# Point defects in crystals that contain gallium: distance to the site's neighbours and density of states near the Fermi level

This table covers 14 point defects in crystals that contain gallium. It shows distance to the site's neighbours and density of states near the Fermi level. These were computed with PBEsol, using GPAW.

```
crystal     crystal structure                                             defect  mean distance to neighbours (Å)  DOS within 0.4 eV of the Fermi level (states/eV per atom)
Ti6AlGaC2              P4/mmm                                           4.17% Mg                           2.0705                                                       0.63
Ga3Ir                P4_2/mnm                                             25% Mn                           2.4017                                                       0.31
Ga2SbAs                   R3m                         Ge-doped, cell of 28 atoms                           2.4602                                                       0.13
Al2GaAs3                 Immm                                             25% Si                           2.5732                                                       0.40
Cr3Ga                   Pm-3n                                           12.5% Hg                           2.6221                                                       0.71
Ga2Cu                  P4/mmm   25% Pt, −0.75% biaxial strain in the (001) plane                           2.6790                                                       0.26
GaGeSbTe4                   –                  Al-doped, sheet, cell of 28 atoms                           2.7222                                                       0.38
Ga2InSbAs2               P3m1                                             25% Cd                           2.7295                                                       0.16
Zn5Ga                   P-6m2                                              5% Al                           2.7378                                                       0.28
Zr3Ga2                 P4/mbm                         Ge-doped, cell of 30 atoms                           2.7962                                                       1.00
LiGa2Ir                I4/mmm  12.5% Pd, +1.5% biaxial strain in the (001) plane                           2.8107                                                       0.37
MgSc2Ga2               P4/mbm                                           12.5% Cd                           2.8814                                                       0.73
Ga3Pt2                  P-3m1                                           11.1% Sn                           2.9097                                                       0.21
GaMo2C               P6_3/mmc   25% Sn, +1.2% biaxial strain in the (0001) plane                           2.9871                                                       0.61
```

The density of states near the Fermi level ranges from 0.13 states/eV per atom for Ge-doped Ga2SbAs to 1.00 states/eV per atom for Ge-doped Zr3Ga2. Density of states near the Fermi level does not tell us much about distance to the site's neighbours here. There is no clear pattern.